### Survey of films with (100) faces with respect to work function, mean nearest-neighbour distance and density of states near the Fermi level

Listed below are 13 films with (100) faces together with their work function, mean nearest-neighbour distance and density of states near the Fermi level. Each value is the result of a PBEsol calculation performed in GPAW 26.7.0.

```
crystal          crystal structure                    film  work function (eV)  mean nearest-neighbour distance (Å)  DOS within 0.2 eV of the Fermi level (states/eV per atom)
TiSi(100)                     Pnma                  16.1 Å               2.970                               2.4551                                                       0.50
Al2WMoSi2(100)                   –  8 Å, Al at the surface               3.361                               2.5918                                                       0.72
TiTa(100)                     Cmmm                   6.5 Å               3.587                               2.7268                                                       1.38
Ga4In(100)                  P4/nbm                  11.4 Å               4.050                               2.6837                                                       0.42
Ti2TaSi6(100)                    –  7 Å, Ta at the surface               4.206                               2.4628                                                       0.63
YCu2Ge2(100)                I4/mmm                   4.0 Å               4.273                               2.5077                                                       0.31
Ta2AlGa4Sn(100)                  –  8 Å, Sn at the surface               4.363                               2.6998                                                       0.37
Ge3C(100)                    P-4m2                  16.3 Å               4.400                               2.1477                                                       0.13
W2MoSi6(100)                  C2/m                   3.9 Å               4.497                               2.5006                                                       1.21
RuMoGe2(100)                  P2_1                   9.8 Å               4.633                               2.4652                                                       0.78
Ni2Cu5(100)                   C2/m                   8.2 Å               4.687                               2.4442                                                       0.70
MoSiGe(100)                   Pnma                   6.2 Å               4.936                               2.5057                                                       0.58
RuO2(100)                   rutile                   6.7 Å               5.658                               1.9014                                                       0.70
```

In this table, the mean nearest-neighbour distance shows no clear dependence on the density of states near the Fermi level. The density of states near the Fermi level ranges from 0.13 states/eV per atom for Ge3C(100) to 1.38 states/eV per atom for TiTa(100).